We have now completed PBE calculations in CP2K for 18 crystals that contain titanium, and the table below gives the resulting volume per atom, density and formation energy for each of them.

| crystal | structure | volume per atom (Å³) | density (g/cm³) | formation energy (eV/atom) |
|---|---|---|---|---|
| MgTiB2O6 | R-3 | 9.524 | 3.309 | -2.6343 |
| Ti2NbN3 | P-3m1 | 10.057 | 6.348 | -1.5356 |
| Zr2Ti3N5 | Immm | 10.658 | 6.171 | -1.7681 |
| HfTiTaNbN4 | P2 | 10.661 | 10.830 | -1.4639 |
| Hf3TiO8 | I-42m | 10.910 | 9.022 | -3.4343 |
| Hf2TiNbN4 | I-4m2 | 10.985 | 10.464 | -1.6070 |
| Hf2Ti2NbC5 | Imm2 | 11.361 | 8.853 | -0.9114 |
| TiTa5C2N4 | Cm | 11.557 | 12.365 | -1.0082 |
| Ca2TiSnO6 | I4/m | 12.374 | 4.599 | -2.5824 |
| Ti5AlRuC3 | R3m | 12.767 | 5.247 | -0.7431 |
| TiTaPb2O6 | Pmm2 | 13.057 | 9.401 | -2.1985 |
| Ti2Ni3PtSi2 | Pm | 13.203 | 8.223 | -0.6385 |
| Ti2V2Si3Ge | Fmm2 | 14.460 | 5.089 | -0.3663 |
| Ti3IrSi4 | Pm | 14.515 | 6.409 | -0.6247 |
| HfTiW2Si4 | Pm | 15.257 | 9.610 | -0.3689 |
| TiV2WGe8 | C222 | 15.604 | 8.111 | -0.1108 |
| TiSe | Pnma | 17.741 | 5.936 | -1.1245 |
| TiMoS5 | Pm | 23.230 | 3.106 | -0.4521 |

Among these crystals, TiMoS5 has the largest volume per atom, at 23.230 Å³, while MgTiB2O6 has the smallest, at 9.524 Å³. The table suggests that a higher formation energy goes, more often than not, with a larger volume per atom. The comparison between HfTiTaNbN4 and Ca2TiSnO6 runs the other way. Although the formation energy of HfTiTaNbN4 is higher, at -1.4639 eV/atom against -2.5824 eV/atom, its volume per atom is smaller, at 10.661 Å³ against 12.374 Å³. Likewise, Hf2Ti2NbC5 does not follow the pattern when set beside TiTaPb2O6. Its formation energy is higher (-0.9114 eV/atom compared with -2.1985 eV/atom), while its volume per atom is smaller (11.361 Å³ compared with 13.057 Å³). The mean volume per atom of the 5 crystals that contain nitrogen is 10.784 Å³. The crystals that remain have a mean volume per atom of 14.154 Å³.

These results leave open whether every one of the crystals can be produced, since some of them exist only as calculated structures.